In this round I calculated density, band gap, effective electron mass and volume per atom for 11 crystals that contain arsenic using the unnamed code with r2SCAN, and I list the values here.

| crystal | structure | density (g/cm³) | band gap (eV) | electron mass (mₑ) | volume per atom (Å³) |
|---|---|---|---|---|---|
| Al2GaIn2Sb4As | C2 | 5.1 | 0.641 | 0.056 | 30.1 |
| In4AsP3 | P3m1 | 4.9 | 0.742 | 0.061 | 26.4 |
| Ga7As6P | R3 | 5.1 | 1.155 | 0.062 | 22.4 |
| AlGaInAs3 | Imm2 | 4.9 | 0.965 | 0.069 | 24.6 |
| AlIn5AsP5 | P3m1 | 4.6 | 0.936 | 0.085 | 25.3 |
| Al4Sb3As | P-43m | 4.1 | 1.153 | 0.185 | 27.7 |
| AlGa4Sb3AsP | Cm | 5.0 | 0.812 | 0.194 | 25.7 |
| Al3AsP2 | P-4m2 | 2.8 | 1.676 | 0.307 | 21.3 |
| Ge2As2O | Cmc2_1 | 4.8 | 1.064 | 0.335 | 21.7 |
| AsNO | I2_12_12_1 | 3.9 | 2.859 | 0.487 | 14.8 |
| V4Fe4Bi3As | P-43m | 9.7 | 0.526 | 0.690 | 16.2 |

Among these results, V4Fe4Bi3As has the smallest band gap (0.526 eV) and AsNO the largest band gap (2.859 eV). I see a general tendency for a higher density to go with a smaller band gap. I note an exception in Ga7As6P compared with AlIn5AsP5: its density is higher (5.1 g/cm³ versus 4.6 g/cm³), while its band gap is larger (1.155 eV versus 0.936 eV).